The table lists the Young's modulus, elastic constant C33, bulk modulus and formation energy of 16 crystals of three elements. All values were calculated with PET-MAD-S 1.6 in UPET.

| crystal | structure | Young's modulus (GPa) | C33 (GPa) | bulk modulus (GPa) | formation energy (eV/atom) |
|---|---|---|---|---|---|
| Zr3PtS8 | R-3m | 62 | 78.9 | 41.8 | -1.407 |
| MgSn2As2 | R-3m | 66 | 56.8 | 43.7 | -0.261 |
| La2Be3Sb4 | P-6m2 | 55 | 82.6 | 48.1 | -0.420 |
| In5Sb4As | I-4m2 | 57 | 64.5 | 45.9 | -0.255 |
| In7CCl12 | R-3 | 24 | 45.9 | 25.0 | -0.878 |
| HfTiN2 | P4/nmm | 346 | 447.5 | 228.0 | -1.941 |
| Pb3Se2S | P-3m1 | 62 | 68.2 | 50.3 | -0.690 |
| In4B3P7 | R3m | 105 | 222.4 | 84.7 | 0.025 |
| ZrNbC2 | P4/mmm | 414 | 555.9 | 248.4 | -0.855 |
| Ta2GeC | R-3m | 174 | 252.5 | 165.0 | -0.498 |
| Ti2AlRu | P3m1 | 138 | 258.7 | 124.8 | -0.241 |
| Rb3BrCl2 | P-6m2 | 8 | 33.3 | 15.0 | -2.159 |
| ZnSnSb2 | I-42d | 62 | 66.3 | 44.5 | -0.116 |
| TiAl2Pt | P3m1 | 144 | 293.6 | 126.3 | -0.438 |
| Mg2AsBr | R3m | 33 | 43.2 | 29.7 | -0.953 |
| YInN2 | P4/nmm | 257 | 297.5 | 154.5 | -0.987 |

There is a clear tendency here. Where the Young's modulus is higher, the bulk modulus is usually higher too. The tendency does not hold for Zr3PtS8 and La2Be3Sb4. With 62 GPa, Zr3PtS8 has a higher Young's modulus than La2Be3Sb4 (55 GPa), while its bulk modulus, 41.8 GPa, is lower than that of La2Be3Sb4 (48.1 GPa). The highest Young's modulus belongs to ZrNbC2 (414 GPa), the lowest Young's modulus to Rb3BrCl2 (8 GPa). The mean Young's modulus is 209 GPa among the 3 crystals that contain titanium and 106 GPa among the others.